This table covers defect formation energy, maximum shift of a host atom and outward shift of the neighbours for 10 magnesium vacancies. The numbers come from calculations. They were run in the unnamed plane-wave code with PBEsol.

\begin{tabular}{lrrrrr}
\hline
crystal & crystal structure & defect & defect formation energy (eV) & max. shift of a host atom (Å) & mean outward shift of neighbours (Å) \\
\hline
RbMgF3 & cubic perovskite & Mg vacancy, cell of 39 atoms & 12.609 & 0.1 & 0.129 \\
MgZnCdO3 & P3m1 & Mg vacancy (site 1 of 2), cell of 35 atoms & 8.050 & 0.3 & 0.338 \\
Mg3Zn2O5 & R-3m & Mg vacancy (site 1 of 2), cell of 39 atoms & 7.589 & 0.2 & 0.135 \\
MgZnO2 & R-3m & Mg vacancy, −1.5\% biaxial strain in the (0001) plane, cell of 27 atoms & 7.098 & 0.2 & 0.169 \\
MgS & P6\_3mc & Mg vacancy (site 1 of 4), cell of 47 atoms & 6.253 & 0.1 & 0.028 \\
KMgScN2 & P-4m2 & Mg vacancy, cell of 39 atoms & 4.543 & 0.4 & 0.151 \\
MgZnSe2 & R-3m & Mg vacancy, cell of 27 atoms & 3.480 & 0.1 & 0.078 \\
MgI2 & – & Mg vacancy, sheet, cell of 35 atoms & 1.256 & 0.1 & 0.051 \\
LiMg14Zr & Amm2 & Mg vacancy (site 1 of 7), cell of 31 atoms & 0.833 & 0.1 & -0.031 \\
Mg4Pd3 & R-3 & Mg vacancy (next to 2 Mg and 6 Pd), cell of 27 atoms & -0.862 & 2.4 & -0.307 \\
\hline
\end{tabular}

The top value of the defect formation energy belongs to the Mg vacancy in RbMgF3: 12.609 eV. The bottom value belongs to the Mg vacancy in Mg4Pd3: -0.862 eV. The outward shift of the neighbours tends to follow the defect formation energy. Crystals whose defect formation energy is higher mostly have an outward shift of the neighbours that is larger. An exception is the Mg vacancy in RbMgF3 compared with the Mg vacancy in MgZnO2. Its defect formation energy is higher: 12.609 eV versus 7.098 eV. Its outward shift of the neighbours is smaller: 0.129 Å versus 0.169 Å. The mean defect formation energy is 7.579 eV for the 3 crystals that contain oxygen. It is 4.016 eV for the remaining ones.

Two conventions apply. The defects are neutral. Atoms are exchanged with the pure elements.